This table gives distance to the site's neighbours and change in volume per atom for 8 point defects in crystals that contain titanium. None of these values are measured. They come from SevenNet-l3i5 calculations carried out in SevenNet.

| crystal | crystal structure | defect | mean distance to neighbours (Å) | change in volume (%) |
|---|---|---|---|---|
| KLaTi2O6 | P4/mmm | 8.33% N | 1.8970 | 0.988 |
| HfTi3O8 | Cmmm | Nb-doped, cell of 24 atoms | 2.0251 | 2.167 |
| TiGeO4 | I4_1/a | V-doped, cell of 24 atoms | 2.1428 | -0.060 |
| HfTi2N3 | P-3m1 | 16.7% Zr | 2.2562 | 0.173 |
| Sc2Ti2O7 | C2/m | 16.7% Pb | 2.4115 | 2.701 |
| HfTi4N4 | I4/m | Pb-doped, cell of 36 atoms | 2.4802 | 2.756 |
| TiTaN2 | P-6 | 16.7% Bi | 2.6066 | 3.128 |
| HfTiSi4 | Amm2 | 25% Ga | 2.6897 | 2.795 |

TiTaN2 with 16.7% Bi has the largest change in volume per atom in the table (3.128 %), and V-doped TiGeO4 the smallest (-0.060 %). Crystals with a larger distance to the site's neighbours mostly have a larger change in volume per atom as well, though this is a tendency and not a strict rule. Compare V-doped TiGeO4 with KLaTi2O6 with 8.33% N. Although V-doped TiGeO4 has the larger distance to the site's neighbours (2.1428 Å versus 1.8970 Å), its change in volume per atom of -0.060 % is smaller than the 0.988 % of KLaTi2O6 with 8.33% N.